The work function, density of states near the Fermi level and mean nearest-neighbour distance of 9 films that contain hafnium are given in the table below. None of these values is measured: each was calculated with PBE in GPAW.

\begin{tabular}{lrrrrr}
\hline
crystal & crystal structure & film & work function (eV) & DOS within 0.2 eV of the Fermi level (states/eV per atom) & mean nearest-neighbour distance (Å) \\
\hline
HfRu(110) & – & 9 Å, Hf at the surface & 4.39 & 0.61 & 2.740 \\
HfSi(11-20) & NiAs type & 9.3 Å & 4.36 & 0.50 & 2.658 \\
ZrHf2TaSi4(100) & – & 11 Å, Ta at the surface & 4.13 & 0.44 & 2.626 \\
Zr2Hf3Ni5(001) & – & 10 Å, Zr at the surface & 3.93 & 0.82 & 2.596 \\
HfPtSi2(010) & Pmc2\_1 & 20.4 Å & 3.46 & 0.55 & 2.556 \\
Hf2Ta4V3C9(001) & – & 14 Å, Hf at the surface & 3.35 & 0.47 & 2.144 \\
HfTi2N3(001) & Immm & 13.9 Å & 3.25 & 0.39 & 2.120 \\
HfGa(11-20) & WC type & 9.4 Å & 3.18 & 0.87 & 2.852 \\
HfN(001) & rock salt & 9.1 Å & 2.27 & 0.45 & 2.209 \\
\hline
\end{tabular}

There is a general tendency for the density of states near the Fermi level to be higher where the mean nearest-neighbour distance is larger. HfSi(11-20) goes against this. Its mean nearest-neighbour distance is larger than that of Zr2Hf3Ni5(001) (2.658 Å against 2.596 Å), yet its density of states near the Fermi level is lower (0.50 states/eV per atom against 0.82 states/eV per atom). The mean nearest-neighbour distance ranges from 2.120 Å for HfTi2N3(001) up to 2.852 Å for HfGa(11-20).